## Computed mean nearest-neighbour distance, minimum optical phonon frequency, maximum zone-centre phonon frequency without LO shift and shear modulus across crystals of space group C2/m that contain nitrogen

We report here the mean nearest-neighbour distance, minimum optical phonon frequency, maximum zone-centre phonon frequency without LO shift and shear modulus of 6 crystals of space group C2/m that contain nitrogen. Each value comes from a SevenNet-l3i5 calculation run in SevenNet.

```
crystal   mean nearest-neighbour distance (Å)  min. optical phonon at Γ (cm⁻¹)  max. phonon at Γ, no LO shift (cm⁻¹)  shear modulus (GPa)
Ti4Cr3N7                                2.063                             75.5                                   521                   85
Ti7NbN8                                 2.114                            132.5                                   585                  134
TiNb2N3                                 2.157                            -72.2                                   553                   91
Hf7NbN8                                 2.230                             85.1                                   517                  109
Zr7NbN8                                 2.275                             77.4                                   505                  116
Y6ScGaN8                                2.371                             24.5                                   578                   92
```

At the upper end of the minimum optical phonon frequency column stands Ti7NbN8 with 132.5 cm⁻¹. At the lower end stands TiNb2N3 with -72.2 cm⁻¹. The minimum optical phonon frequency and the shear modulus tend to rise together: a higher minimum optical phonon frequency usually comes with a higher shear modulus. Against this trend, Ti4Cr3N7 has a higher minimum optical phonon frequency than TiNb2N3 (75.5 cm⁻¹ versus -72.2 cm⁻¹), and still the shear modulus of Ti4Cr3N7 is lower: 85 GPa against 91 GPa. The series Ti7NbN8 132.5 cm⁻¹, Zr7NbN8 77.4 cm⁻¹, Hf7NbN8 85.1 cm⁻¹ replaces one element by the next one down the same group, and the minimum optical phonon frequency does not change in a single direction.

In the table of phonon frequencies, a negative value stands for an imaginary frequency. Where one appears, the structure is not stable in this form.